### Point defects in crystals that contain nickel compared by gap between filled and empty levels and maximum atomic spin moment

Here we have 8 point defects in crystals that contain nickel. For each one, the gap between filled and empty levels and maximum atomic spin moment were calculated with LDA in CP2K. All structures had already been relaxed with PBEsol. The values here were calculated on those structures.

```
crystal,crystal structure,defect,gap between filled and empty levels (eV),max. spin moment of an atom (μB)
KNiF3,cubic perovskite,"Tl-doped, cell of 30 atoms",1.01,1.48
Ni2SiO4,spinel,"Ge-doped, cell of 28 atoms",0.41,1.53
NiSb2O4,P4_2/mbc,"Ni vacancy, cell of 27 atoms",0.27,1.44
MnNiF4,Cmmm,"F vacancy (next to 1 Mn and 2 Ni), cell of 23 atoms",0.09,4.86
Na2NiO2,Immm,"14.3% Al, −0.5% biaxial strain in the (100) plane",0.00,0.30
Ni3Pb2S2,R-3m,"Cr-doped, cell of 28 atoms",0.00,0.00
NiO,R-3m,"Ge-doped, cell of 64 atoms",0.00,1.24
MgNiO3,R-3,"Mg-on-Ni antisite, cell of 40 atoms",0.00,0.24
```

Put the maximum atomic spin moment next to the gap between filled and empty levels. Where the maximum atomic spin moment is larger, the gap between filled and empty levels is mostly larger as well. The F vacancy in MnNiF4 and Tl-doped KNiF3 break the pattern. The maximum atomic spin moment of the F vacancy in MnNiF4 is larger: 4.86 μB against 1.48 μB. But its gap between filled and empty levels is smaller: 0.09 eV against 1.01 eV.